# Computed minimum direct gap, electron affinity and ionisation energy for a set of films that contain phosphorus

Each row gives the calculated minimum direct gap, electron affinity and ionisation energy for one of 11 films that contain phosphorus. The calculations used RPBE, run in SIESTA. The structures used here are those obtained by relaxation with PBE.

| crystal | crystal structure | film | minimum direct gap (eV) | electron affinity (eV) | ionisation energy (eV) |
|---|---|---|---|---|---|
| La2ZnP2Te(11-20) | P-6m2 | 9.2 Å | 1.2 | 3.04 | 4.19 |
| In5As2P2N(11-20) | R3m | 6.2 Å | 0.7 | 4.03 | 4.69 |
| Ga2In3As2P3(100) | Imm2 | 8.3 Å | 1.2 | 3.64 | 4.88 |
| BP(10-10) | wurtzite | 13.9 Å | 1.6 | 4.30 | 4.89 |
| In5AsP4(100) | Imm2 | 8.5 Å | 1.4 | 3.60 | 4.97 |
| Ga2AsP(11-20) | R3m | 6.0 Å | 0.7 | 4.54 | 5.00 |
| AlGaPN(11-20) | P3m1 | 7.1 Å | 1.2 | 3.98 | 5.18 |
| Al5As4P(100) | Imm2 | 8.0 Å | 1.3 | 3.92 | 5.22 |
| AlB2P3(11-20) | P3m1 | 3.4 Å | 1.5 | 3.87 | 5.40 |
| AlGa4P5(100) | I-4m2 | 3.9 Å | 2.2 | 3.41 | 5.47 |
| GaAlP2(11-20) | R3m | 3.9 Å | 2.3 | 3.50 | 5.67 |

The 5 crystals that contain arsenic have a mean minimum direct gap of 1.1 eV, against 1.7 eV for the others. The minimum direct gap and the ionisation energy broadly increase together across the table. Compare BP(10-10) and AlGaPN(11-20). The minimum direct gap is larger for BP(10-10) (1.6 eV) than for AlGaPN(11-20) (1.2 eV), while the ionisation energy is lower for BP(10-10) (4.89 eV) than for AlGaPN(11-20) (5.18 eV).